For 7 point defects in crystals that contain silicon, we calculated the distance to the site's neighbours, change in volume per atom and maximum gap near the Fermi level with AM05, running VASP. Here is what came out.

<table>
<tr><th>crystal</th><th>crystal structure</th><th>defect</th><th>mean distance to neighbours (Å)</th><th>change in volume (%)</th><th>max. gap near the Fermi level (eV)</th></tr>
<tr><td>Si3N4</td><td>I-43d</td><td>S-doped, cell of 28 atoms</td><td>2.124</td><td>4.486</td><td>2.88</td></tr>
<tr><td>SiGe2</td><td>P3m1</td><td>Sb-doped, cell of 24 atoms</td><td>2.616</td><td>2.795</td><td>0.29</td></tr>
<tr><td>Si7Ge5</td><td>R3</td><td>Sb-doped, cell of 24 atoms</td><td>2.602</td><td>2.093</td><td>0.27</td></tr>
<tr><td>Si2GeN4</td><td>R3m</td><td>O-doped, cell of 28 atoms</td><td>1.954</td><td>1.457</td><td>1.78</td></tr>
<tr><td>TiSiO4</td><td>Cmmm</td><td>6.25% F</td><td>2.058</td><td>0.829</td><td>1.28</td></tr>
<tr><td>Si</td><td>diamond</td><td>Ga-doped, cell of 32 atoms</td><td>2.383</td><td>0.340</td><td>0.42</td></tr>
<tr><td>SiSn6O8</td><td>F-43m</td><td>16.7% Ge</td><td>1.881</td><td>-2.150</td><td>1.57</td></tr>
</table>

The maximum gap near the Fermi level is largest for S-doped Si3N4 and smallest for Sb-doped Si7Ge5, with values of 2.88 eV and 0.27 eV. On the whole, the maximum gap near the Fermi level goes down as the distance to the site's neighbours goes up, although some crystals may not fit the trend. The trend does not hold for S-doped Si3N4 compared with SiSn6O8 with 16.7% Ge. With 2.124 Å against 1.881 Å, S-doped Si3N4 has the larger distance to the site's neighbours, but its maximum gap near the Fermi level of 2.88 eV is larger than that of SiSn6O8 with 16.7% Ge, which is 1.57 eV.